This entry records the densities of 15 crystals that contain strontium. The values came from PBE calculations run in VASP. Mean atomic masses were taken from the formulas, not from the calculations.

\begin{tabular}{lrrr}
\hline
crystal & structure & mean atomic mass (u) & density (g/cm³) \\
\hline
Sr2BeTe3 & P3m1 & 95 & 3.9 \\
Sr3Ag & Cu3Au type & 93 & 3.7 \\
SrAl2O2 & I4/mmm & 35 & 3.0 \\
NaSr2Sn3 & R-3m & 92 & 5.0 \\
SrTa3 & Cu3Au type & 158 & 12.0 \\
Sr4NbO & F-43m & 77 & 3.2 \\
Sr2AlO & Pmm2 & 55 & 3.6 \\
SrScH6 & Pm-3 & 17 & 3.2 \\
Sr4O3 & Cm & 57 & 3.5 \\
Sr4La & Im-3m & 98 & 2.7 \\
SrHf2O5 & Amm2 & 66 & 7.8 \\
SrOs3 & Cu3Au type & 165 & 15.5 \\
Sr2Hf & P6/mmm & 118 & 5.5 \\
SrErAs3 & cubic perovskite & 96 & 5.1 \\
SrMg2 & P6\_3/mmc & 45 & 2.3 \\
\hline
\end{tabular}

The table showed a tendency for the mean atomic mass to be higher in crystals whose density was higher. SrHf2O5 and Sr4La were one exception. Although SrHf2O5 had the higher density (7.8 g/cm³, against 2.7 g/cm³ for Sr4La), its mean atomic mass of 66 u was lower than the 98 u of Sr4La.

Sr4La had heavier atoms than SrHf2O5 and was still less dense. This followed entirely from the larger volume per atom, 60.32 Å³ compared with 13.89 Å³, since density is mean atomic mass over volume per atom. The density was highest for SrOs3 (15.5 g/cm³) and lowest for SrMg2 (2.3 g/cm³).